Each row gives maximum gap near the Fermi level and maximum atomic spin moment for one of 12 point defects in crystals that contain nitrogen. The values come from HSE06 calculations in VASP. Before these calculations, all structures had been relaxed with r2SCAN.

```
crystal     crystal structure                            defect  max. gap near the Fermi level (eV)  max. spin moment of an atom (μB)
BaSi6N8O                 Imm2        Ga-doped, cell of 32 atoms                                 4.7                             0.194
Si3N4                    P31c        Zn-doped, cell of 28 atoms                                 4.6                             0.463
AlN                  wurtzite        Cd-doped, cell of 36 atoms                                 4.3                             0.177
Al5GaN6                  P31m         C-doped, cell of 36 atoms                                 4.0                             0.321
Al2GaN3                 P-3m1  N interstitial, cell of 25 atoms                                 3.3                             0.227
AlGa5N6                    R3                            20% Fe                                 2.9                             4.030
MgCN2                    R-3m        Ge-doped, cell of 64 atoms                                 1.8                             0.313
Mg2InSbN4              Pmn2_1        Ge-doped, cell of 32 atoms                                 1.6                             0.444
Al2GaIn3N6                 Cm  N interstitial, cell of 25 atoms                                 1.6                             0.403
Ba2ZnAsN               P2_1/m        Al-doped, cell of 40 atoms                                 1.0                             0.014
Ag3SeNO3                  R3c        Sn-doped, cell of 32 atoms                                 0.9                             0.312
InN                  wurtzite        Li-doped, cell of 36 atoms                                 0.3                             0.313
```

The maximum atomic spin moment does not follow the maximum gap near the Fermi level in any clear way in these data. The maximum gap near the Fermi level ranges from 0.3 eV for Li-doped InN to 4.7 eV for Ga-doped BaSi6N8O. Of the crystals listed, 3 contain indium. Their mean maximum gap near the Fermi level is 1.2 eV, against 3.1 eV for the others.